Using SevenNet 0.13.0 and SevenNet-l3i5, the formation energy and maximum zone-centre phonon frequency without LO shift were calculated for 7 crystals of space group Pmm2. The results are tabulated below.

| crystal | formation energy (eV/atom) | max. phonon at Γ, no LO shift (cm⁻¹) |
|---|---|---|
| Na5In3O4 | -1.0268 | 417.7 |
| ZrSnPb2O6 | -1.9003 | 673.8 |
| ZrHf2Pb3O9 | -2.5189 | 690.9 |
| Zr2HfSiN4 | -1.1698 | 601.6 |
| Ca2ZrTiO6 | -3.1106 | 736.5 |
| Al3Ga3As2P4 | -0.4971 | 410.4 |
| Ti6TaNbSi8 | -0.4755 | 346.5 |

Ordering the table by maximum zone-centre phonon frequency without LO shift gives precisely the opposite order to that obtained by formation energy. Averaged over the 4 crystals that contain zirconium, the maximum zone-centre phonon frequency without LO shift is 675.7 cm⁻¹. The remaining crystals average 391.5 cm⁻¹. The highest maximum zone-centre phonon frequency without LO shift in the table belongs to Ca2ZrTiO6 (736.5 cm⁻¹), and the lowest to Ti6TaNbSi8 (346.5 cm⁻¹).